For 8 crystals that contain phosphorus we computed the band gap, volume per atom and density at the LDA level in VASP 6.6.1. The results are given in the following table. The mean atomic mass column is derived from the formula alone and is not part of the computed results.

<table>
<tr><th>crystal</th><th>structure</th><th>mean atomic mass (u)</th><th>band gap (eV)</th><th>volume per atom (Å³)</th><th>density (g/cm³)</th></tr>
<tr><td>Al3In3Sb5P</td><td>Cm</td><td>88.77</td><td>0.498</td><td>29.51</td><td>5.0</td></tr>
<tr><td>In3As2P</td><td>Imm2</td><td>87.55</td><td>0.000</td><td>26.57</td><td>5.5</td></tr>
<tr><td>SrHfP2</td><td>R-3m</td><td>82.01</td><td>0.000</td><td>21.36</td><td>6.4</td></tr>
<tr><td>Ga3InAs2P2</td><td>Amm2</td><td>66.97</td><td>0.531</td><td>22.13</td><td>5.0</td></tr>
<tr><td>GaSbP2</td><td>P3m1</td><td>63.36</td><td>0.000</td><td>23.29</td><td>4.5</td></tr>
<tr><td>MnCoP</td><td>Pnma</td><td>48.28</td><td>0.000</td><td>10.46</td><td>7.7</td></tr>
<tr><td>Na3PS4</td><td>P-42_1c</td><td>28.52</td><td>1.965</td><td>19.67</td><td>2.4</td></tr>
<tr><td>AlBP2</td><td>P-4m2</td><td>24.93</td><td>0.485</td><td>15.47</td><td>2.7</td></tr>
</table>

The volume per atom is largest for Al3In3Sb5P (29.51 Å³) and smallest for MnCoP (10.46 Å³). The volume per atom and the mean atomic mass mostly move together here. A crystal with a larger volume per atom usually also has a higher mean atomic mass.

For GaSbP2 against SrHfP2 it works the other way: the larger volume per atom belongs to GaSbP2 (23.29 Å³ against 21.36 Å³), but the mean atomic mass of GaSbP2 is lower (63.36 u against 82.01 u). On average, the volume per atom is 26.07 Å³ for the 3 crystals that contain indium and 18.05 Å³ for all others.

Volumes from LDA tend to come out a little smaller than measured ones, which makes the densities a little too high.